## Crystals that contain carbon: effective hole mass and minimum direct gap

Below, the table shows the effective hole mass and minimum direct gap of 6 crystals that contain carbon, as we calculate them with rev-vdW-DF2 in Quantum ESPRESSO. We do not calculate the mean atomic mass. We take it from the formula of each crystal.

| crystal | hole mass (mₑ) | minimum direct gap (eV) | mean atomic mass (u) |
|---|---|---|---|
| CO2 (Pnma) | 3.9 | 6.508 | 15 |
| B2SeC (R3m) | 0.4 | 2.942 | 28 |
| PbC2O4 (P-1) | 1.5 | 2.755 | 42 |
| TiPbSeC (R3m) | 1.3 | 0.788 | 87 |
| FeTe2C2N2 (C2/m) | 2.0 | 0.770 | 52 |
| SiSnC2 (P-6m2) | 0.6 | 0.704 | 43 |

Most crystals follow one pattern here: the larger the minimum direct gap, the lower the mean atomic mass. TiPbSeC does not follow this trend. Its minimum direct gap is larger than that of SiSnC2 (0.788 eV against 0.704 eV), but its mean atomic mass is higher (87 u against 43 u). Of all the crystals here, CO2 shows the largest minimum direct gap, at 6.508 eV, while SiSnC2 shows the smallest minimum direct gap, at 0.704 eV.